### Calculated band gap, formation energy, mean nearest-neighbour distance and effective electron mass of crystals that contain oxygen

Below are 13 crystals that contain oxygen with their band gap, formation energy, mean nearest-neighbour distance and effective electron mass, calculated with PBE using Quantum ESPRESSO 7.5.

| crystal | band gap (eV) | formation energy (eV/atom) | mean nearest-neighbour distance (Å) | electron mass (mₑ) |
|---|---|---|---|---|
| YScSiGeO7 (P1) | 4.54 | −2.8820 | 1.781 | 0.55 |
| Li2ZnSi2O6 (P2) | 4.06 | −2.3820 | 1.723 | 0.53 |
| BaCaHf2O6 (P4/mmm) | 3.71 | −3.2962 | 2.250 | 0.50 |
| BaCaZr2O6 (Amm2) | 3.39 | −3.2172 | 2.160 | 0.71 |
| Bi2AsPO8 (C2) | 3.38 | −1.5314 | 1.743 | 0.88 |
| NaNbO3 (R3c) | 2.85 | −2.4985 | 2.001 | 1.04 |
| Ba2SrTi4PbO12 (Cm) | 2.37 | −2.9125 | 2.039 | 0.86 |
| SnC2O6 (C222) | 2.17 | −0.7982 | 1.450 | 0.63 |
| AgMo2BiO8 (I-4) | 2.14 | −1.6348 | 1.912 | 1.56 |
| Li2Hf2O5 (P4/mmm) | 1.83 | −2.7145 | 2.150 | 0.52 |
| BaSrTi2O6 (P4/mmm) | 1.80 | −3.1052 | 2.154 | 0.60 |
| Li2TaSbO6 (P4/m) | 1.67 | −2.0257 | 2.064 | 0.36 |
| Zn4CdO5 (Cm) | 0.34 | −1.3123 | 2.018 | 0.08 |

The formation energy mostly goes down as the mean nearest-neighbour distance goes up. Li2TaSbO6 and YScSiGeO7 are an exception. Li2TaSbO6 has a larger mean nearest-neighbour distance than YScSiGeO7 (2.064 Å and 1.781 Å), but a higher formation energy (−2.0257 eV/atom and −2.8820 eV/atom).